We calculated the volume per atom and minimum direct gap of 17 crystals that contain oxygen with PBE+D3, using Quantum ESPRESSO 7.5, and collected the results in the table. The mean atomic mass column needs no calculation of the crystal. The formula fixes it.

```
crystal     structure  volume per atom (Å³)  minimum direct gap (eV)  mean atomic mass (u)
ZnO       zinc blende                 12.19                    0.673                 40.69
ZnO          P4_2/mnm                 12.72                    0.815                 40.69
In2CdO4        spinel                 14.17                    1.046                 58.01
CdSnO2           P4mm                 17.44                    1.109                 65.78
HgO              Pnma                 17.76                    1.639                108.29
MgZnO2            R3m                 12.06                    1.694                 30.42
MgZnO2           P3m1                 12.07                    1.792                 30.42
ZnSnO2           P4mm                 16.94                    1.825                 54.02
SnO2        CdI2 type                 13.97                    1.988                 50.24
ZnO         rock salt                  9.97                    2.156                 40.69
AlCuO2       P6_3/mmc                 10.05                    2.513                 30.63
NaNO2            Imm2                 13.56                    2.620                 17.25
Li2O            Pn-3m                 11.53                    3.353                  9.96
Mg3ZnO4        P4/mmm                  9.52                    3.536                 25.29
K2CaC2O6         R-3m                 14.11                    4.485                 21.66
SiO2           P3_221                 12.79                    6.123                 20.03
BeO          wurtzite                  6.90                    7.671                 12.51
```

Crystals with a higher mean atomic mass mostly have a smaller minimum direct gap. An exception is HgO: its mean atomic mass is higher than that of ZnO (zinc blende) (108.29 u against 40.69 u), yet its minimum direct gap is larger (1.639 eV against 0.673 eV). The largest minimum direct gap in the table belongs to BeO (7.671 eV), the smallest to ZnO (zinc blende) (0.673 eV).